# Films with (10-10) faces that contain tungsten, with mean nearest-neighbour distance and surface energy

Each of the 12 films with (10-10) faces that contain tungsten in this table has its mean nearest-neighbour distance and surface energy given, calculated with PET-MAD-S 1.6 in UPET.

| crystal | crystal structure | film | mean nearest-neighbour distance (Å) | surface energy (J/m²) |
|---|---|---|---|---|
| WSiC2(10-10) | P6_3mc | 5.4 Å | 1.844 | 2.047 |
| WB2(10-10) | P6_3/mmc | 10.1 Å | 1.898 | 3.565 |
| TaW2(10-10) | CdI2 type | 15.8 Å | 2.675 | 3.516 |
| NbW2(10-10) | CdI2 type | 11.7 Å | 2.646 | 3.392 |
| AlW2N(10-10) | P6_3/mmc | 4.9 Å | 2.217 | 2.202 |
| WMo2(10-10) | CdI2 type | 11.5 Å | 2.614 | 3.300 |
| WN(10-10) | NiAs type | 9.8 Å | 2.152 | 0.955 |
| V2WC3(10-10) | P-62c | 4.3 Å | 1.995 | 3.606 |
| W2MoN3(10-10) | P-62m | 17.2 Å | 2.144 | 2.188 |
| Ta2WN3(10-10) | P-62m | 4.5 Å | 1.975 | 3.066 |
| Al5W(10-10) | P6_322 | 8.5 Å | 2.656 | 2.206 |
| VWN2(10-10) | P-3m1 | 7.3 Å | 2.037 | 2.378 |

The surface energy ranges from 0.955 J/m² for WN(10-10) up to 3.606 J/m² for V2WC3(10-10). Between the surface energy and the mean nearest-neighbour distance there is no clear pattern here. Of the crystals here, 5 contain nitrogen. The surface energy averages 2.158 J/m² among them and 3.090 J/m² among the rest.